Change in volume per atom, distance to the site's neighbours and substitution energy of point defects in crystals that contain oxygen

I ran PBEsol calculations in VASP 6.6.1 for 7 point defects in crystals that contain oxygen. The table gives the resulting change in volume per atom, distance to the site's neighbours and substitution energy for each of them.

```
crystal    crystal structure                                                                defect  change in volume (%)  mean distance to neighbours (Å)  substitution energy (eV)
CoRh2O4               spinel                                            Ga-doped, cell of 28 atoms                   0.5                            1.910                      -1.4
InCuO2                  R-3m                                            Sc-doped, cell of 28 atoms                  -1.0                            2.128                      -4.7
IrO2                P4_2/mnm                                            Ta-doped, cell of 24 atoms                   1.7                            1.980                      -5.9
MgO                rock salt                                            Bi-doped, cell of 32 atoms                   8.1                            2.340                       8.7
Mg2SiGeO6                 R3                                            Bi-doped, cell of 40 atoms                   5.9                            2.324                       8.3
AlGaCu2O4              P-3m1  Zn-doped, −1.2% biaxial strain in the (0001) plane, cell of 32 atoms                   0.2                            2.026                       5.1
BaLaCuBO5               P4bm                                            Ag-doped, cell of 36 atoms                   2.2                            2.081                       1.2
```

A higher substitution energy tends to come with a larger distance to the site's neighbours here, although the pattern is not strict. Compare Zn-doped AlGaCu2O4 with Sc-doped InCuO2: with substitution energy values of 5.1 eV and -4.7 eV, the substitution energy of Zn-doped AlGaCu2O4 is higher. Its distance to the site's neighbours, however, is smaller, at 2.026 Å against 2.128 Å. The distance to the site's neighbours ranges from 1.910 Å for Ga-doped CoRh2O4 up to 2.340 Å for Bi-doped MgO. Each defect is neutral, and its energy counts atoms as exchanged with the pure elements.